I computed the densities of states near the Fermi level for 9 crystals that contain niobium with WC, using FLEUR, and collect the results in the following table. The structures used here had already been relaxed with PBE. I did not calculate the mean atomic mass. It is fixed by the chemical formula alone.

<table>
<tr><th>crystal</th><th>structure</th><th>mean atomic mass (u)</th><th>DOS within 0.2 eV of the Fermi level (states/eV per atom)</th></tr>
<tr><td>NbC</td><td>P6_3/mmc</td><td>52.46</td><td>0.468</td></tr>
<tr><td>NbCu</td><td>R-3m</td><td>78.23</td><td>0.893</td></tr>
<tr><td>SrNbO3</td><td>cubic perovskite</td><td>45.70</td><td>0.246</td></tr>
<tr><td>TaNbRe2</td><td>P2/m</td><td>161.57</td><td>0.557</td></tr>
<tr><td>TaNbP2</td><td>R-3m</td><td>83.95</td><td>0.737</td></tr>
<tr><td>TiNbN2</td><td>I4_1/amd</td><td>42.20</td><td>0.471</td></tr>
<tr><td>NbCr2</td><td>cubic Laves</td><td>65.63</td><td>1.119</td></tr>
<tr><td>Nb2VSi5Ge</td><td>I4mm</td><td>49.98</td><td>0.352</td></tr>
<tr><td>TiNbSi2</td><td>Cmmm</td><td>49.24</td><td>0.519</td></tr>
</table>

The density of states near the Fermi level ranges from 0.246 states/eV per atom for SrNbO3 up to 1.119 states/eV per atom for NbCr2. Crystals with a higher density of states near the Fermi level mostly have a higher mean atomic mass as well. Not every pair follows this. For NbCr2 the density of states near the Fermi level is 1.119 states/eV per atom and for TaNbRe2 it is 0.557 states/eV per atom, so NbCr2 has the higher density of states near the Fermi level, yet the mean atomic mass of NbCr2, 65.63 u, is lower than that of TaNbRe2, 161.57 u.